# Calculated volume per atom and maximum zone-centre phonon frequency without LO shift of crystals of the CsCl type that contain platinum

I ran r2SCAN calculations in VASP for 9 crystals of the CsCl type that contain platinum, and the table gives the resulting volume per atom and maximum zone-centre phonon frequency without LO shift.

```
crystal	volume per atom (Å³)	max. phonon at Γ, no LO shift (cm⁻¹)
HfPt	18.13	102.3
ZrPt	18.68	117.9
InPt	17.76	125.7
TiPt	15.85	142.8
ScPt	17.82	162.7
PtRu	14.79	162.9
VPt	15.14	163.6
FePt	14.19	167.2
AlPt	14.41	225.3
```

The highest maximum zone-centre phonon frequency without LO shift in the table belongs to AlPt (225.3 cm⁻¹), and the lowest to HfPt (102.3 cm⁻¹). There is a general tendency for the volume per atom to be smaller in crystals whose maximum zone-centre phonon frequency without LO shift is higher, with some departures. An exception is ZrPt: its maximum zone-centre phonon frequency without LO shift (117.9 cm⁻¹) is higher than that of HfPt (102.3 cm⁻¹), yet its volume per atom (18.68 Å³) is larger than that of HfPt (18.13 Å³). Going down the group in the series TiPt 142.8 cm⁻¹, ZrPt 117.9 cm⁻¹, HfPt 102.3 cm⁻¹, the maximum zone-centre phonon frequency without LO shift decreases at every step.